Here are 9 aluminium vacancies in crystals that contain arsenic with their outward shift of the neighbours and maximum shift of a host atom. The values come from r2SCAN calculations run in the unnamed plane-wave code.

```
crystal      crystal structure                                                                  defect  mean outward shift of neighbours (Å)  max. shift of a host atom (Å)
Al2In3As5                  R3m                              Al vacancy (site 2 of 2), cell of 39 atoms                                 -0.55                           2.19
Al2SbAs                    R3m                    Al vacancy (next to 1 As and 3 Sb), cell of 27 atoms                                 -0.30                           0.39
Al2In2Sb3As                 Pm                              Al vacancy (site 1 of 4), cell of 31 atoms                                 -0.26                           0.47
Ga3AlAs4                 P-43m                                            Al vacancy, cell of 63 atoms                                 -0.19                           0.19
Al3SbAs2                  P3m1                    Al vacancy (next to 3 As and 1 Sb), cell of 53 atoms                                 -0.18                           0.52
Al3GaIn2As6               C2/m                              Al vacancy (site 2 of 2), cell of 35 atoms                                 -0.10                           0.78
AlGaSbAs                   R3m  Al vacancy, +0.8% biaxial strain in the (0001) plane, cell of 27 atoms                                 -0.03                           0.21
Al7As5P2                   R3m                              Al vacancy (site 4 of 7), cell of 55 atoms                                  0.01                           0.08
Al3AsP2                   P3m1                              Al vacancy (next to 4 P), cell of 23 atoms                                  0.07                           0.08
```

Maximum shift of a host atom and outward shift of the neighbours tend to move in opposite directions here. The crystals with a larger maximum shift of a host atom mostly show a smaller outward shift of the neighbours. Compare the Al vacancy in Al3GaIn2As6 and the Al vacancy in Al2SbAs: the Al vacancy in Al3GaIn2As6 has a maximum shift of a host atom of 0.78 Å and the Al vacancy in Al2SbAs one of 0.39 Å, so the Al vacancy in Al3GaIn2As6 has the larger maximum shift of a host atom. Its outward shift of the neighbours is larger, though: -0.10 Å for the Al vacancy in Al3GaIn2As6, -0.30 Å for the Al vacancy in Al2SbAs. Mean maximum shift of a host atom: 1.15 Å for the 3 crystals that contain indium, 0.24 Å for all others.